Substitution energy and maximum gap near the Fermi level of yttrium-doped crystals

We report substitution energy and maximum gap near the Fermi level of 10 yttrium-doped crystals, all computed with PBE using Quantum ESPRESSO 7.5.

\begin{tabular}{lrrrr}
\hline
crystal & crystal structure & defect & substitution energy (eV) & max. gap near the Fermi level (eV) \\
\hline
Al3InN4 & Pm-3m & Y-doped, cell of 32 atoms & -2.89 & 1.715 \\
SrTiO3 & P4/mmm & Y-doped, +1\% biaxial strain in the (001) plane, cell of 30 atoms & -0.24 & 2.064 \\
Ca2WMoO8 & I-4 & Y-doped, cell of 24 atoms & -0.11 & 3.400 \\
ScAl2InO6 & R3 & Y-doped, cell of 40 atoms & 0.05 & 3.237 \\
KSrVO4 & Pnma & Y-doped, cell of 28 atoms & 0.35 & 3.593 \\
Zr3HfO8 & Amm2 & Y-doped, cell of 24 atoms & 2.06 & 4.231 \\
ZrO2 & P4\_2/nmc & Y-doped, cell of 24 atoms & 2.10 & 4.061 \\
ZrHfO4 & P2\_1 & Y-doped, cell of 24 atoms & 2.26 & 3.986 \\
ZrTiO4 & I-4m2 & Y-doped, cell of 30 atoms & 2.30 & 2.336 \\
Li6Hf2O7 & C2/c & Y-doped, cell of 30 atoms & 3.27 & 4.269 \\
\hline
\end{tabular}

Where the maximum gap near the Fermi level is larger, the substitution energy is usually higher too. An exception is Y-doped KSrVO4: its maximum gap near the Fermi level is larger than that of Y-doped ZrTiO4 (3.593 eV against 2.336 eV), yet its substitution energy is lower (0.35 eV against 2.30 eV). The mean maximum gap near the Fermi level is 4.162 eV for the 3 crystals that contain hafnium and 2.915 eV for all others. Among these crystals, Y-doped Li6Hf2O7 shows the largest maximum gap near the Fermi level and Y-doped Al3InN4 the smallest, with 4.269 eV and 1.715 eV. Defect energies are for neutral defects, with atoms exchanged with the pure elements.